**Density and volume per atom in a set of crystals that contain copper**

Listed here are 8 crystals that contain copper together with their density and volume per atom. The values come from PBEsol calculations run in Quantum ESPRESSO. Unlike the other columns, the mean atomic mass is taken from the formula, not calculated.

```
crystal,structure,density (g/cm³),mean atomic mass (u),volume per atom (Å³)
In5Cu3Sn3Sb,Amm2,7.4,104,23.10
LaCuPS,P4/nmm,6.0,66,18.35
Ta7Cu6,R-3m,14.4,127,14.60
Cu3IO,Pm-3m,7.8,67,14.27
Cu2S,antifluorite,6.5,53,13.61
Al2CuRh,Heusler,7.0,55,13.07
NiCu2,Immm,9.4,62,10.89
LiCu3O2,Pn-3m,6.1,38,10.34
```

Crystals with a higher mean atomic mass tend to have a larger volume per atom as well. For NiCu2 and Cu2S, the relation is reversed. The mean atomic mass of NiCu2 is higher (62 u against 53 u), but its volume per atom is smaller (10.89 Å³ against 13.61 Å³). The largest volume per atom in the table belongs to In5Cu3Sn3Sb, at 23.10 Å³, and the smallest to LiCu3O2, at 10.34 Å³.